Calculated outward shift of the neighbours, maximum shift of a host atom and defect formation energy of point defects in crystals that contain selenium

Using PBE+D3(BJ) in VASP, we calculate the outward shift of the neighbours, maximum shift of a host atom and defect formation energy for each of 8 point defects in crystals that contain selenium. The table shows the values.

| crystal | crystal structure | defect | mean outward shift of neighbours (Å) | max. shift of a host atom (Å) | defect formation energy (eV) |
|---|---|---|---|---|---|
| Sb2Se3 | Pnma | Sb-on-Se antisite (3-fold site), cell of 40 atoms | 0.01 | 0.2 | 1.978 |
| PtSeS | P3m1 | S-on-Se antisite, cell of 27 atoms | -0.02 | 0.0 | -0.127 |
| Sn2TeSe2S | P3m1 | S vacancy, cell of 23 atoms | -0.37 | 1.5 | 0.907 |
| TaWMo2Se8 | P-6m2 | Mo vacancy, cell of 35 atoms | -0.01 | 0.0 | 5.481 |
| W4Se7S | P3m1 | W vacancy (site 3 of 4), cell of 35 atoms | 0.01 | 0.2 | 5.239 |
| Ta2W2Se3S5 | Cm | S-on-Se antisite (site 1 of 3), cell of 24 atoms | -0.06 | 0.1 | -0.618 |
| Sb2As2Te3Se3 | R3m | Te vacancy (site 1 of 3), cell of 29 atoms | -0.05 | 0.2 | 1.827 |
| WSeS | Pm | W vacancy (site 2 of 4), cell of 23 atoms | -0.01 | 0.5 | 5.438 |

In this table, outward shift of the neighbours and maximum shift of a host atom show no clear relation.

All defects here are neutral. Their energies assume that atoms are exchanged with the pure elements.